**Tin vacancies, calculated density of states near the Fermi level and outward shift of the neighbours**

The table below lists the density of states near the Fermi level and outward shift of the neighbours of 7 tin vacancies, calculated with PBE in the unnamed code.

| crystal | crystal structure | defect | DOS within 0.4 eV of the Fermi level (states/eV per atom) | mean outward shift of neighbours (Å) |
|---|---|---|---|---|
| Si3Sn | C2 | Sn vacancy, cell of 31 atoms | 0.22 | -0.8 |
| Ge7Sn | Amm2 | Sn vacancy, cell of 31 atoms | 0.21 | -0.4 |
| ZrSnTe4 | – | Sn vacancy, sheet, cell of 35 atoms | 0.35 | -0.1 |
| Zr5CuSn3 | P6_3/mcm | Sn vacancy, cell of 35 atoms | 0.90 | -0.1 |
| InAg6Sn | Pmm2 | Sn vacancy, cell of 31 atoms | 0.28 | -0.1 |
| Co3Ag3Sn2 | R-3m | Sn vacancy, cell of 31 atoms | 0.90 | 0.0 |
| GeSn | Fmmm | Sn vacancy, +3% biaxial strain in the (001) plane, cell of 35 atoms | 0.48 | 0.0 |

In most cases, the crystals with the larger outward shift of the neighbours also showed the higher density of states near the Fermi level. Against the tendency, the Sn vacancy in GeSn shows a larger outward shift of the neighbours than the Sn vacancy in Zr5CuSn3 (0.0 Å vs. -0.1 Å), while its density of states near the Fermi level is lower (0.48 states/eV per atom vs. 0.90 states/eV per atom).